# Volume per atom and formation energy of crystals that contain yttrium

For 10 crystals that contain yttrium, the volume per atom and formation energy were calculated with PET-OMAD-S, using UPET 0.3.1, and the results are collected in the following table. The column of mean atomic mass is obtained from the formula of each crystal rather than from the calculations.

```
crystal,volume per atom (Å³),formation energy (eV/atom),mean atomic mass (u)
Cs6Y2ScAs3Se3 (P-62m),42.529,-0.665,99
Y3Mg3Ag2Au (Amm2),22.328,-0.232,84
Y3PbS4 (Pm-3m),21.688,-1.652,75
Y2GaP3 (P-6m2),20.554,-0.917,57
YZnPt (I4mm),18.606,-0.759,116
YNbBe2SiGe (P-3m1),14.910,-0.575,50
Y6ScBN8 (P2/m),12.966,-1.350,44
Y3AlIn2N6 (P4mm),12.949,-0.998,51
YSc4N5 (I4/m),11.803,-2.017,34
YSc2AlN4 (Cccm),11.400,-1.667,33
```

The formation energy is highest for Y3Mg3Ag2Au, at -0.232 eV/atom, and lowest for YSc4N5, at -2.017 eV/atom. As a rule, though with some exceptions, the crystals with a larger volume per atom are also those with a higher formation energy. One departure concerns Y3PbS4 and YNbBe2SiGe. With a volume per atom of 21.688 Å³, Y3PbS4 exceeds YNbBe2SiGe (14.910 Å³), while its formation energy, at -1.652 eV/atom, is lower than that of YNbBe2SiGe, at -0.575 eV/atom. A mean formation energy of -1.508 eV/atom is found for the 4 crystals that contain nitrogen, as against -0.800 eV/atom for the rest of the table.